The following values of formation energy, net spin moment per atom and mean nearest-neighbour distance were obtained from r2SCAN calculations in the unnamed plane-wave code for 7 crystals of space group I4/mmm.

```
crystal   formation energy (eV/atom)  net moment per atom (μB)  mean nearest-neighbour distance (Å)
Fe2CoPt5                       -0.29                     1.360                                 2.71
Al3Fe4                         -0.19                     1.335                                 2.50
Fe2NiPt5                       -0.29                     1.238                                 2.71
FeNi4Pt3                       -0.17                     0.943                                 2.60
CoPt2                          -0.16                     0.934                                 2.63
In2NiF4                        -1.93                     0.286                                 2.23
Ca2VO4                         -3.06                     0.141                                 2.00
```

The table shows a tendency for the net spin moment per atom to be larger in crystals whose mean nearest-neighbour distance is larger. An exception is found in CoPt2 and Al3Fe4: although the mean nearest-neighbour distance of CoPt2 is larger (2.63 Å against 2.50 Å), its net spin moment per atom is smaller than that of Al3Fe4 (0.934 μB against 1.335 μB).